For 10 crystals that contain germanium I ran PBEsol calculations in GPAW 26.7.0. The table shows the resulting maximum atomic spin moments. Before these calculations, the geometries had already been relaxed with PBE. I didn't compute the mean atomic mass. It is simply worked out from the formula.

| crystal | mean atomic mass (u) | max. spin moment of an atom (μB) |
|---|---|---|
| MoGeO4 (Cmmm) | 38.76 | 0.79 |
| Fe3GeS4O (P-6m2) | 42.71 | 3.14 |
| CoRuSiGe (Pm) | 65.18 | 0.53 |
| YMn6Ge6 (P6/mmm) | 65.72 | 2.01 |
| Fe5NiGeSn (Amm2) | 66.16 | 2.31 |
| YMn6SiGe2Sn3 (P-6m2) | 72.92 | 2.09 |
| CeCu2SiGe (I4mm) | 73.59 | 0.42 |
| YMn6Ge2Sn4 (P6/mmm) | 79.89 | 2.15 |
| Fe3WMo2Ge2 (Pmm2) | 86.07 | 2.22 |
| Hf3Co3Si2Ge (P-62m) | 93.45 | 0.00 |

Of all the entries, Fe3GeS4O comes out with the largest maximum atomic spin moment (3.14 μB), while the smallest maximum atomic spin moment belongs to Hf3Co3Si2Ge (0.00 μB). For these entries the mean atomic mass and the maximum atomic spin moment look unrelated, at least without a clear trend one way or the other. CoRuSiGe and Fe5NiGeSn are a good example that a similar mean atomic mass doesn't mean a similar maximum atomic spin moment. The mean atomic mass values are 65.18 u and 66.16 u, the maximum atomic spin moment values 0.53 μB and 2.31 μB. I get a mean maximum atomic spin moment of 2.56 μB for the 3 crystals that contain iron and 1.14 μB for all others.